Worked example: maximum atomic spin moment and product of resistivity and mean free path of crystals of space group P-6m2

The following table contains calculated values of maximum atomic spin moment and product of resistivity and mean free path for 15 crystals of space group P-6m2. The calculations were carried out in VASP 6.6.1 with PBEsol. The mean atomic mass in the table is not a result of the calculations. It follows directly from the formula.

\begin{tabular}{lrrr}
\hline
crystal & max. spin moment of an atom (μB) & mean atomic mass (u) & resistivity × mean free path (×10⁻¹⁶ Ω m²) \\
\hline
AlNi3 & 0.26 & 50.8 & 7.55 \\
Ni3Cu & 0.63 & 59.9 & 6.38 \\
Co2NiRu & 1.30 & 69.4 & 6.00 \\
AlCo3 & 1.61 & 50.9 & 9.04 \\
Co3Ag & 1.62 & 71.2 & 7.94 \\
CoRu & 1.66 & 80.0 & 6.35 \\
CoOs & 1.69 & 124.6 & 6.97 \\
CoIr & 1.70 & 125.6 & 6.33 \\
Co3Pd & 1.72 & 70.8 & 6.94 \\
CoNi2Ru & 1.73 & 69.3 & 5.94 \\
CoPd & 1.82 & 82.7 & 7.33 \\
CoNiPd2 & 1.94 & 82.6 & 6.66 \\
FeCo2Pd & 2.41 & 70.0 & 8.40 \\
FeCo2Pt & 2.48 & 92.2 & 8.23 \\
FeNiPt2 & 2.83 & 126.2 & 7.18 \\
\hline
\end{tabular}

From these values, no clear connection between product of resistivity and mean free path and maximum atomic spin moment can be drawn. Clearly different values of maximum atomic spin moment are obtained for Ni3Cu (0.63 μB) and CoRu (1.66 μB), even though their product of resistivity and mean free path is nearly the same (6.38 ×10⁻¹⁶ Ω m² and 6.35 ×10⁻¹⁶ Ω m²).